For 7 crystals of space group Pnnm that contain arsenic, the lattice parameter c, density, formation energy and lattice parameter b were calculated with PET-OMat-S using UPET, and the results are collected below.

| crystal | c (Å) | density (g/cm³) | formation energy (eV/atom) | b (Å) |
|---|---|---|---|---|
| NiAs2 | 3.592 | 6.97 | −0.257 | 5.84 |
| CoAs2 | 3.085 | 7.39 | −0.287 | 5.91 |
| FeAs2 | 2.876 | 7.44 | −0.248 | 5.97 |
| CoNiAs2 | 3.580 | 7.91 | −0.260 | 6.20 |
| RuAs2 | 3.018 | 8.08 | −0.357 | 6.25 |
| PtAs2 | 3.908 | 9.90 | −0.486 | 6.09 |
| OsAs2 | 3.029 | 10.81 | −0.205 | 6.27 |

Crystals with a larger lattice parameter b tend to have a higher density as well. CoNiAs2 runs against this trend: its lattice parameter b is larger than that of PtAs2 (6.20 Å against 6.09 Å), yet its density is lower (7.91 g/cm³ against 9.90 g/cm³). The lattice parameter b is largest for OsAs2, at 6.27 Å, and smallest for NiAs2, at 5.84 Å.